Sheets that contain tellurium: energy above the bulk and mean nearest-neighbour distance

For 8 sheets that contain tellurium, the energy above the bulk and mean nearest-neighbour distance given below were calculated at the PET-OMat-S+D3(BJ) level using UPET 0.3.1.

```
crystal              form  energy above the bulk (J/m²)  mean nearest-neighbour distance (Å)
Bi4AsTe4Cl   single layer                          0.41                               3.0145
InBi2SbTe6   single layer                          0.40                               3.0072
In2BiSbTe6       2 layers                          0.44                               2.9717
BiSb3Te3Se3  single layer                          0.38                               2.9152
ScAsTeSe2    single layer                          0.61                               2.7180
In6TeSe4S        2 layers                          0.53                               2.6822
Al2TeSe      single layer                          0.28                               2.5540
Mo3TeSe4S        2 layers                          0.57                               2.5050
```

Within this set, the energy above the bulk shows no consistent dependence on the mean nearest-neighbour distance. The mean nearest-neighbour distance ranges from 2.5050 Å for Mo3TeSe4S to 3.0145 Å for Bi4AsTe4Cl.